## Density, mean nearest-neighbour distance, maximum zone-centre phonon frequency without LO shift and minimum optical phonon frequency for a set of crystals that contain hafnium

PET-OMAD-S calculations in UPET 0.3.1 gave the density, mean nearest-neighbour distance, maximum zone-centre phonon frequency without LO shift and minimum optical phonon frequency listed here for 15 crystals that contain hafnium.

| crystal | structure | density (g/cm³) | mean nearest-neighbour distance (Å) | max. phonon at Γ, no LO shift (cm⁻¹) | min. optical phonon at Γ (cm⁻¹) |
|---|---|---|---|---|---|
| HfPd | Cmcm | 13.08 | 2.74 | 177.2 | 90.35 |
| HfPtGe2 | Pmn2_1 | 12.29 | 2.61 | 234.6 | 54.69 |
| Hf3VC2N2 | R3m | 12.01 | 2.19 | 663.5 | 91.21 |
| Hf3Nb3C4 | P3m1 | 10.21 | 2.19 | 633.0 | −37.44 |
| HfTiGe2 | Pmn2_1 | 9.21 | 2.61 | 280.0 | 93.81 |
| HfNb7N8 | Pmmm | 9.21 | 2.18 | 616.6 | −269.99 |
| HfTi2N3 | Immm | 8.69 | 2.12 | 590.0 | 166.46 |
| Zr3HfC2N2 | Cm | 8.62 | 2.28 | 636.8 | 142.53 |
| HfSiSnC | Pmm2 | 7.82 | 2.16 | 798.3 | 57.62 |
| SrHfO3 | P4/mbm | 7.75 | 2.17 | 776.8 | 35.33 |
| HfTi4N5 | R-3m | 7.52 | 2.12 | 610.7 | 107.71 |
| HfTi2MoSi4 | Pmmm | 6.70 | 2.56 | 388.1 | −78.91 |
| HfNb3Si2C6 | P3m1 | 6.20 | 1.99 | 827.8 | 36.50 |
| HfSi4PbN8 | Pm | 5.89 | 1.79 | 1013.5 | −93.05 |
| ZrHfS4 | P-4m2 | 5.53 | 2.51 | 373.3 | −62.20 |

- Of all entries, HfPd has the largest mean nearest-neighbour distance, at 2.74 Å, while HfSi4PbN8 has the smallest, at 1.79 Å.
- Where the mean nearest-neighbour distance is larger, the maximum zone-centre phonon frequency without LO shift tends to be lower.
- Compare Hf3VC2N2 and HfTi2N3: the mean nearest-neighbour distance is 2.19 Å against 2.12 Å, so larger for Hf3VC2N2, but the maximum zone-centre phonon frequency without LO shift of Hf3VC2N2, 663.5 cm⁻¹, is higher than the 590.0 cm⁻¹ of HfTi2N3.

Any negative phonon frequency in the table is an imaginary one, and its presence means that this form of the structure is not stable.